Calculated electron affinity, minimum direct gap and surface energy of films that contain tantalum

For 10 films that contain tantalum, the electron affinity, minimum direct gap and surface energy below were computed with PBEsol using Quantum ESPRESSO.

| crystal | crystal structure | film | electron affinity (eV) | minimum direct gap (eV) | surface energy (J/m²) |
|---|---|---|---|---|---|
| ScTaO4(001) | C2/m | 6.5 Å | 2.76 | 4.028 | 0.71 |
| Li2TaNbO6(010) | Amm2 | 6.6 Å | 3.85 | 3.991 | 0.15 |
| TaAlO4(001) | C2/m | 18.5 Å | 3.09 | 3.924 | 0.90 |
| YTaO4(010) | P2_1/c | 7.4 Å | 3.93 | 3.542 | 1.13 |
| LaTaO4(010) | Cmc2_1 | 14.7 Å | 3.01 | 3.362 | 0.75 |
| Ta2O5(100) | Pmmn | 7.7 Å | 3.87 | 3.176 | 0.71 |
| TaNbO5(100) | Pmn2_1 | 9.6 Å | 4.07 | 2.185 | 0.81 |
| TaCuO3(11-20) | R-3c | 5.2 Å | 3.67 | 2.076 | 0.91 |
| TaAgO3(11-20) | R-3c | 10.9 Å | 3.80 | 1.982 | 0.91 |
| Ta3N5(001) | Cmcm | 5.1 Å | 4.45 | 0.822 | 2.09 |

Where the minimum direct gap is larger, the surface energy tends to be lower. The trend fails for TaAlO4(001) against Ta2O5(100). With the larger minimum direct gap (3.924 eV against 3.176 eV), TaAlO4(001) has the higher surface energy (0.90 J/m² against 0.71 J/m²). The same holds for YTaO4(010) relative to TaNbO5(100): with 3.542 eV against 2.185 eV, YTaO4(010) has the larger minimum direct gap, and its surface energy is nevertheless higher, at 1.13 J/m² against 0.81 J/m². The highest surface energy belongs to Ta3N5(001) (2.09 J/m²), the lowest to Li2TaNbO6(010) (0.15 J/m²).